## Films that contain sodium, calculated band gap and mean nearest-neighbour distance

Below are the calculated band gap and mean nearest-neighbour distance of 14 films that contain sodium. All values were obtained with PBEsol in the unnamed code.

| crystal | crystal structure | film | band gap (eV) | mean nearest-neighbour distance (Å) |
|---|---|---|---|---|
| NaBiO3(11-20) | R-3 | 8.4 Å | 0.95 | 2.1164 |
| Na3I2Br(11-20) | P-6m2 | 4.3 Å | 4.11 | 2.9242 |
| NaAuSe(11-20) | P6_3/mmc | 6.6 Å | 1.25 | 2.6066 |
| KNa2AsO4(100) | I-42m | 14.3 Å | 3.21 | 1.9683 |
| Na2GaCoO4(010) | C2/m | 4.4 Å | 0.00 | 1.9648 |
| KNa2SbS4(001) | I-42m | 11.7 Å | 2.18 | 2.5828 |
| NaLi(110) | – | 10 Å, Na at the surface | 0.00 | 2.9466 |
| Na3VO4(100) | I-42m | 7.5 Å | 2.19 | 1.8875 |
| NaCoO2(11-20) | R-3m | 10.1 Å | 0.00 | 1.9801 |
| Na3Bi(0001) | P6_3/mmc | 5.6 Å | 0.00 | 3.2714 |
| Na2In3AgS6(010) | C2/m | 5.7 Å | 0.54 | 2.5547 |
| NaMoO2(11-20) | R-3m | 4.2 Å | 0.00 | 2.1048 |
| Na2MnCl4(010) | Pbam | 5.9 Å | 1.83 | 2.5227 |
| Th3Na(111) | Cu3Au type | 5.7 Å | 0.00 | 3.3166 |

The mean nearest-neighbour distance varies without clear dependence on the band gap in this table. The largest mean nearest-neighbour distance in the table belongs to Th3Na(111), at 3.3166 Å. The smallest mean nearest-neighbour distance belongs to Na3VO4(100), at 1.8875 Å. Although KNa2SbS4(001) and Na3VO4(100) differ little in band gap, with 2.18 eV and 2.19 eV, the mean nearest-neighbour distance is 2.5828 Å for KNa2SbS4(001) and 1.8875 Å for Na3VO4(100).